All values in the table come from PBEsol calculations in Quantum ESPRESSO 7.5, and they cover the change in volume per atom and distance to the site's neighbours of 15 point defects in crystals that contain oxygen.

| crystal | crystal structure | defect | change in volume (%) | mean distance to neighbours (Å) |
|---|---|---|---|---|
| ScInO3 | R-3 | 16.7% Cl | 18.9 | 2.85 |
| MgZn5O6 | R3 | 16.7% Cl | 12.1 | 2.44 |
| YVO4 | I4_1/amd | 16.7% Cd | 0.4 | 2.42 |
| BaSrTi2O6 | R3m | P-doped, cell of 30 atoms | 4.6 | 2.36 |
| Y3ScO6 | P3m1 | F-doped, cell of 30 atoms | 0.7 | 2.32 |
| Cu2O | Pn-3m | 3.12% Ge | 0.3 | 2.10 |
| BaMoO3 | Cmmm | 25% Sc, +2% biaxial strain in the (110) plane | 1.2 | 2.09 |
| RuO2 | I4_1/amd | 10% Sb | 1.5 | 2.05 |
| Be5SO4 | R3m | Se-doped, cell of 40 atoms | 1.2 | 2.05 |
| TlW6O18 | P6mm | Nb-doped, cell of 25 atoms | 1.9 | 1.98 |
| WO3 | P4/nmm | Ta-doped, −1% biaxial strain in the (001) plane, cell of 32 atoms | 0.3 | 1.92 |
| SrTiO3 | R3m | 25% V | -1.7 | 1.91 |
| MgSiO3 | C2/m | 16.7% Al | 0.6 | 1.77 |
| VO2 | Pnma | N-doped, cell of 24 atoms | -0.3 | 1.72 |
| BaYFeCuO5 | P4mm | 20% N | -2.2 | 1.70 |

The largest distance to the site's neighbours belongs to ScInO3 with 16.7% Cl (2.85 Å), while BaYFeCuO5 with 20% N has the smallest (1.70 Å). Broadly speaking, a crystal with a larger distance to the site's neighbours also has a larger change in volume per atom, but the pattern is not strict. YVO4 with 16.7% Cd and Nb-doped TlW6O18 go the other way. The distance to the site's neighbours is 2.42 Å for YVO4 with 16.7% Cd and 1.98 Å for Nb-doped TlW6O18, so larger for YVO4 with 16.7% Cd, but the change in volume per atom of YVO4 with 16.7% Cd is smaller, 0.4 % against 1.9 %.